For 12 crystals that contain arsenic, the shear modulus and elastic constant C44 were calculated with PBEsol, using VASP, and are collected in the table that follows.

```
crystal              shear modulus (GPa)  C44 (GPa)
CaAlAs (P3m1)                       27.6      33.02
Ga3In2SbAs4 (I-4m2)                 29.8      36.48
ZnSnAsP (P3m1)                      31.9      21.49
Y2Be3As4 (P-6m2)                    32.3      23.18
Al4SbAs3 (R3m)                      36.0      31.39
Al2Ga2InAs5 (R3m)                   37.2      32.71
MgZn2AsP (P3m1)                     38.3      27.72
AlGa2As2N (P3m1)                    39.1      38.83
AlGa2As3 (P3m1)                     41.9      36.88
Ga4AsP3 (R3m)                       50.8      44.86
AlGa5As2N4 (P3m1)                   55.5      43.80
IrAsSe (P2_13)                     106.0      88.15
```

On the whole, crystals with a higher shear modulus also have a higher elastic constant C44. One exception is MgZn2AsP. Its shear modulus of 38.3 GPa exceeds the 29.8 GPa of Ga3In2SbAs4, while its elastic constant C44, at 27.72 GPa, is lower than that of Ga3In2SbAs4, at 36.48 GPa. The highest shear modulus in the table belongs to IrAsSe (106.0 GPa), the lowest to CaAlAs (27.6 GPa).